The following table contains the distance to the site's neighbours, substitution energy and change in volume per atom of 12 silicon-doped crystals that contain nitrogen. These values were obtained by calculation with LDA, run in VASP.

```
crystal   crystal structure                                                                 defect  mean distance to neighbours (Å)  substitution energy (eV)  change in volume (%)
YScAl2N4               P2/m                                             Si-doped, cell of 32 atoms                            2.047                      1.89                 −1.07
YSc2AlN4               P2/m                                             Si-doped, cell of 32 atoms                            2.079                      1.90                 −0.81
Ga3As2N                P3m1                                             Si-doped, cell of 24 atoms                            2.317                      1.04                 −0.63
V3Bi3N8                  Pm                                             Si-doped, cell of 28 atoms                            1.687                     −1.92                 −0.35
InAlN2                 P3m1                                             Si-doped, cell of 36 atoms                            1.813                      1.55                 −0.05
B2PN                    R3m                                             Si-doped, cell of 28 atoms                            1.915                      1.79                 −0.04
Ga3AsPN                P3m1                                             Si-doped, cell of 24 atoms                            2.312                      1.57                  0.25
GaInN2                 P3m1  Si-doped, +0.75% biaxial strain in the (0001) plane, cell of 36 atoms                            2.343                      5.07                  2.71
Al2PN                  P3m1                                             Si-doped, cell of 36 atoms                            2.387                      3.77                  3.51
Hf3CN2                P-3m1                                             Si-doped, cell of 24 atoms                            2.410                      4.27                  4.14
GaAlN2                P-4m2                                             Si-doped, cell of 32 atoms                            2.246                      7.28                  5.16
Ga3AlN4                P3m1                                             Si-doped, cell of 32 atoms                            2.221                      7.85                  5.32
```

The substitution energy ranged from −1.92 eV for Si-doped V3Bi3N8 to 7.85 eV for Si-doped Ga3AlN4. The table showed a tendency for the substitution energy to be higher in crystals where the change in volume per atom was larger. One exception was Si-doped V3Bi3N8, whose change in volume per atom of −0.35 % was larger than the −1.07 % of Si-doped YScAl2N4, while its substitution energy, −1.92 eV, was lower than that of Si-doped YScAl2N4, 1.89 eV. Splitting the table gave a mean substitution energy of 4.56 eV for the 5 crystals that contain gallium and of 1.89 eV for the others.

All defects were treated as neutral, and their energies referred to atoms exchanged with the pure elements.